Calculations with PW91 in GPAW 26.7.0 supplied the densities of states near the Fermi level shown here for 6 crystals that contain tantalum. Prior to these calculations, PBE+D3(BJ) was used to relax the structures. Unlike the other columns, the mean atomic mass comes directly from the formula, not from calculation.

```
crystal,structure,DOS within 0.2 eV of the Fermi level (states/eV per atom),mean atomic mass (u)
ZrTaTe4,P2/m,0.54,130
TaPtTe4,P2/m,0.61,148
TaMoS4,Cm,0.45,68
TaSnTe4,P2/m,0.43,135
HfTaVS6,P3m1,0.35,67
HfTaTe4,P2/m,0.51,145
```

Among all entries, TaPtTe4 shows the highest density of states near the Fermi level (0.61 states/eV per atom) and HfTaVS6 the lowest (0.35 states/eV per atom). In general, a higher density of states near the Fermi level goes with a higher mean atomic mass in this table. Consider ZrTaTe4 and TaSnTe4. Although the density of states near the Fermi level of ZrTaTe4 is higher (0.54 states/eV per atom against 0.43 states/eV per atom), its mean atomic mass is lower: 130 u against 135 u.